The formation energy and density of 16 crystals of four elements follow. They were calculated with VASP, using r2SCAN+D3(BJ).

```
crystal     structure  formation energy (eV/atom)  density (g/cm³)
Pt5TeSe8S        P3m1                      -0.432            9.292
W3MoTe5Se3         Pm                      -0.314            8.708
ReMoTe2Se2       P3m1                      -0.229            8.405
WMoTe2Se2        P3m1                      -0.408            8.377
TaW3Se3S5          Cm                      -0.912            8.118
NbPtTe2Se2         Pm                      -0.483            7.961
NbMoTeSe3        P3m1                      -0.706            6.821
Hf4TiSe8S2       P3m1                      -1.568            6.761
Mo2TeSe2S          Pm                      -0.691            6.717
PtSnSe2S2        P2/m                      -0.515            6.578
ZrTaSe2S2          Pm                      -1.369            6.170
CuBiSCl2         Cmcm                      -0.773            5.846
HfSn2SeS5          Cm                      -0.942            5.139
GeSnSe2S2          Pm                      -0.347            4.993
SiGeAs2Cl2       Pmm2                      -0.055            3.497
SiGeP2Cl2        Pmm2                      -0.053            2.740
```

In this table the density and the formation energy show no clear relation.